**A comparison of density and maximum atomic spin moment in crystals of three elements**

This table reports calculated density and maximum atomic spin moment for 9 crystals of three elements. All values come from PBE calculations performed in Quantum ESPRESSO 7.5.

<table>
<tr><th>crystal</th><th>density (g/cm³)</th><th>max. spin moment of an atom (μB)</th></tr>
<tr><td>Sc2MnSe4 (spinel)</td><td>4.4</td><td>4.148</td></tr>
<tr><td>MgMnSe2 (P-4m2)</td><td>3.8</td><td>4.090</td></tr>
<tr><td>Cr2CdSe4 (spinel)</td><td>5.5</td><td>2.885</td></tr>
<tr><td>Mn2FeCo9 (P4/mmm)</td><td>8.6</td><td>2.657</td></tr>
<tr><td>Mn2Ni2N (Cmmm)</td><td>7.5</td><td>2.442</td></tr>
<tr><td>Li2MnF6 (P4_2/mnm)</td><td>3.1</td><td>2.414</td></tr>
<tr><td>Li6CoO4 (P4_2/nmc)</td><td>2.7</td><td>2.307</td></tr>
<tr><td>MgCu3O4 (P-43m)</td><td>4.9</td><td>0.552</td></tr>
<tr><td>Al3CdNi12 (P4/mmm)</td><td>7.9</td><td>0.327</td></tr>
</table>

Taken across the table, density and maximum atomic spin moment vary without any evident pattern between them. The density ranges from 2.7 g/cm³ for Li6CoO4 to 8.6 g/cm³ for Mn2FeCo9.